The values in the table below are the elastic constant C13, transverse speed of sound, maximum zone-centre phonon frequency without LO shift and bulk modulus of 11 crystals of space group P3m1, calculated with PET-OMat-S using UPET.

```
crystal	C13 (GPa)	transverse speed of sound (km/s)	max. phonon at Γ, no LO shift (cm⁻¹)	bulk modulus (GPa)
Cd2Hg2Te3Se	22	1.4	155	35.05
Cd4TeSeS2	31	1.7	270	44.87
ZnCd7Se8	31	1.7	206	45.50
Ni5Pd3Si2Ge2	115	2.0	349	127.74
TiCuAg	67	2.0	237	104.28
TiTaMo	137	2.2	206	173.11
NbWC	173	3.2	643	250.93
TaNbCrN3	218	3.2	541	266.76
Al3GaIn2P6	36	3.4	447	71.76
Ga3P2N	44	3.4	549	87.47
Si5PbC6	58	5.2	918	172.70
```

The bulk modulus ranges from 35.05 GPa for Cd2Hg2Te3Se up to 266.76 GPa for TaNbCrN3. The elastic constant C13 and the bulk modulus broadly go together here, so that a higher elastic constant C13 usually comes with a higher bulk modulus. Not every pair fits, though. Ni5Pd3Si2Ge2 has an elastic constant C13 of 115 GPa and Si5PbC6 one of 58 GPa, so Ni5Pd3Si2Ge2 is the one with the higher elastic constant C13, and still its bulk modulus of 127.74 GPa is lower than the 172.70 GPa of Si5PbC6.